## Computed formation energy, density and estimated Vickers hardness of crystals that contain nitrogen

Using UPET with PET-OMAD-S, we calculated the formation energy, density and estimated Vickers hardness of 13 crystals that contain nitrogen. Here are the numbers.

```
crystal                formation energy (eV/atom)  density (g/cm³)  estimated Vickers hardness (GPa)
GaBN2 (P-4m2)                              -0.665              5.4                             25.50
GaBN2 (P3m1)                               -0.580              5.2                             19.36
Si3Ge3N8 (R3)                              -0.649              4.7                             17.52
Al2Ga3InN6 (R3)                            -0.786              5.5                             14.32
Al2Ga3InN6 (P3m1)                          -0.752              5.5                             13.86
SiGeSnN4 (I2_12_12_1)                      -0.360              5.5                             11.50
AlGaIn2N4 (P3m1)                           -0.442              6.0                             10.34
AlIn3N4 (Pm)                               -0.339              6.3                              9.49
GaIn2N3 (I-4m2)                            -0.168              6.7                              9.31
Al4Ga4P7N (Cm)                             -0.449              3.4                              6.84
In2PN (P-4m2)                               0.026              5.7                              5.93
GaIn3As3N (Pmm2)                           -0.066              5.8                              4.55
Ga4In3As5N2 (R3m)                          -0.065              5.7                              3.15
```

The estimated Vickers hardness is highest for GaBN2 (P-4m2) (25.50 GPa) and lowest for Ga4In3As5N2 (3.15 GPa). Broadly speaking, the crystals whose formation energy is higher are the ones whose estimated Vickers hardness is lower.

The trend does not hold for GaBN2 (P3m1) and Al2Ga3InN6 (P3m1). The formation energy is -0.580 eV/atom for GaBN2 (P3m1) and -0.752 eV/atom for Al2Ga3InN6 (P3m1), while the estimated Vickers hardness is 19.36 GPa for GaBN2 (P3m1), which is higher than the 13.86 GPa of Al2Ga3InN6 (P3m1). A further exception shows up for GaBN2 (P-4m2) and Al2Ga3InN6 (R3). With -0.665 eV/atom against -0.786 eV/atom, GaBN2 (P-4m2) has the higher formation energy of the two, while its estimated Vickers hardness (25.50 GPa) is higher than that of Al2Ga3InN6 (R3) (14.32 GPa).